For 13 crystals of space group Pmn2_1 that contain boron, the Young's modulus, lattice parameter a and bulk modulus given here were obtained from PET-OMat-S calculations carried out with UPET.

```
crystal  Young's modulus (GPa)  a (Å)  bulk modulus (GPa)
CoNiB2                   318.7  3.028              276.49
MnCoB2                   378.5  3.012              274.82
FeCoB2                   358.7  3.000              274.82
MnFeB2                   381.9  2.971              242.97
CoPdB2                   220.1  3.097              236.50
CrFeBP                   212.3  3.307              225.11
NiPdB2                   149.8  3.054              200.67
HfTiB2                   367.6  3.129              188.21
ScTaB2                   374.5  3.141              185.46
CrFeBAs                  130.6  3.028              154.53
GaBPN                    279.0  3.218              151.36
CaMgB8                   285.6  4.393              149.34
NdCoB2                   124.0  3.104              121.97
```

- Among the entries, CaMgB8 has the largest lattice parameter a at 4.393 Å, while MnFeB2 has the smallest, at 2.971 Å.
- In general, a higher bulk modulus goes along with a smaller lattice parameter a in this set.
- This is not without exceptions. CrFeBP, whose bulk modulus of 225.11 GPa is higher than that of CrFeBAs (154.53 GPa), has a lattice parameter a of 3.307 Å, which is larger than the 3.028 Å of CrFeBAs.
- GaBPN and CaMgB8 nearly match in bulk modulus, at 151.36 GPa and 149.34 GPa, but not in lattice parameter a, where they give 3.218 Å and 4.393 Å.